# Data set on palladium-doped crystals, with change in volume per atom, distance to the site's neighbours and maximum atomic spin moment

Listed are 11 palladium-doped crystals with their change in volume per atom, distance to the site's neighbours and maximum atomic spin moment, as calculated in the unnamed code with r2SCAN+rVV10.

| crystal | crystal structure | defect | change in volume (%) | mean distance to neighbours (Å) | max. spin moment of an atom (μB) |
|---|---|---|---|---|---|
| Ta2O5 | Cmmm | Pd-doped, cell of 28 atoms | -0.67 | 1.96 | 0.278 |
| AlCuO2 | P6_3/mmc | Pd-doped, cell of 32 atoms | 0.65 | 1.99 | 0.345 |
| CuPN2 | I-42d | Pd-doped, cell of 64 atoms | 0.78 | 2.19 | 0.574 |
| LaAlO3 | R-3c | Pd-doped, cell of 40 atoms | 2.75 | 2.04 | 0.648 |
| LiNbO3 | R3c | Pd-doped, cell of 70 atoms | 1.34 | 2.30 | 0.764 |
| HgS | zinc blende | Pd-doped, cell of 32 atoms | -1.46 | 2.38 | 0.809 |
| ZnSe | wurtzite | Pd-doped, cell of 36 atoms | 0.33 | 2.50 | 0.828 |
| CdS | zinc blende | Pd-doped, cell of 32 atoms | -1.12 | 2.41 | 0.905 |
| ZnO | zinc blende | Pd-doped, cell of 32 atoms | 1.48 | 2.15 | 1.136 |
| VPt3 | I4/mmm | Pd-doped, cell of 32 atoms | -0.12 | 2.74 | 1.312 |
| CaF2 | fluorite | Pd-doped, cell of 24 atoms | -0.25 | 2.34 | 1.547 |

Of the crystals listed, Pd-doped CaF2 had the largest maximum atomic spin moment, 1.547 μB, and Pd-doped Ta2O5 the smallest maximum atomic spin moment, 0.278 μB. A tendency showed between maximum atomic spin moment and distance to the site's neighbours: the two mostly rose together. The comparison of Pd-doped ZnO with Pd-doped HgS ran the other way. With 1.136 μB against 0.809 μB, Pd-doped ZnO had the larger maximum atomic spin moment, yet its distance to the site's neighbours of 2.15 Å was smaller than the 2.38 Å of Pd-doped HgS. A further case was recorded for Pd-doped CaF2 and Pd-doped ZnSe. Of the two, Pd-doped CaF2 had the larger maximum atomic spin moment, at 1.547 μB against 0.828 μB. Its distance to the site's neighbours, however, was smaller: 2.34 Å for Pd-doped CaF2 against 2.50 Å for Pd-doped ZnSe. Averaged over the 5 crystals that contain oxygen, the maximum atomic spin moment was 0.634 μB. For the rest it was 0.996 μB.